For 6 point defects in crystals that contain aluminium, the table shows the defect formation energy and maximum gap near the Fermi level. These were obtained from PBE+D3(BJ) calculations in ABINIT.

```
crystal    crystal structure                                                                      defect  defect formation energy (eV)  max. gap near the Fermi level (eV)
Al4Se3S                 P3m1                                  Se vacancy (site 3 of 3), cell of 31 atoms                           3.3                                0.72
Al2SeS                 P-6m2  S interstitial, +1.5% biaxial strain in the (0001) plane, cell of 33 atoms                          -1.1                                1.16
AlBPN                  P-6m2                                           B-on-P antisite, cell of 36 atoms                           2.3                                0.23
AlH3                    Pnnm                                   H vacancy (site 2 of 4), cell of 47 atoms                           1.4                                1.75
Al4SeS3                 P3m1                                           Se interstitial, cell of 33 atoms                          -0.2                                1.11
Al4TeSe2S               P3m1                                                Te vacancy, cell of 31 atoms                           1.8                                0.68
```

The defect formation energy of the Se vacancy in Al4Se3S is 3.3 eV, the highest in the table. The defect formation energy of the S interstitial in Al2SeS is -1.1 eV, the lowest. Crystals with a larger maximum gap near the Fermi level mostly have a lower defect formation energy. There are exceptions. The Se vacancy in Al4Se3S does not fit the pattern when set beside the B-on-P antisite in AlBPN. Its maximum gap near the Fermi level is larger (0.72 eV against 0.23 eV). Its defect formation energy is higher (3.3 eV against 2.3 eV). The defect energies assume exchange of atoms with the pure elements. The defects are neutral.